The table below lists density of states near the Fermi level and maximum atomic spin moment for 7 films with (111) faces. All values were calculated with LDA (VWN) in FLEUR MaX-R8.1. Geometry relaxation was done with a different method, PBE, before these calculations.

```
crystal      crystal structure                     film  DOS within 0.2 eV of the Fermi level (states/eV per atom)  max. spin moment of an atom (μB)
VPt3(111)           Cu3Au type                   13.6 Å                                                      1.216                               1.3
Co5Rh2(111)                  –  14 Å, Rh at the surface                                                      1.351                               1.8
VAg3(111)           Cu3Au type                    9.5 Å                                                      1.015                               2.8
Ni(111)                    fcc                    6.1 Å                                                      2.039                               0.7
MnPt3(111)          Cu3Au type                   11.3 Å                                                      0.990                               3.9
FePd3(111)          Cu3Au type                    4.5 Å                                                      1.088                               3.3
Fe(111)                    bcc                   12.2 Å                                                      1.238                               2.7
```

The trend is negative. Crystals whose maximum atomic spin moment is larger usually show a lower density of states near the Fermi level. Compare Co5Rh2(111) and VPt3(111). Maximum atomic spin moment: 1.8 μB and 1.3 μB. Density of states near the Fermi level: 1.351 states/eV per atom and 1.216 states/eV per atom. So Co5Rh2(111) has the larger maximum atomic spin moment but the higher density of states near the Fermi level. The maximum atomic spin moment of MnPt3(111) is the largest in the set (3.9 μB). The maximum atomic spin moment of Ni(111) is the smallest (0.7 μB).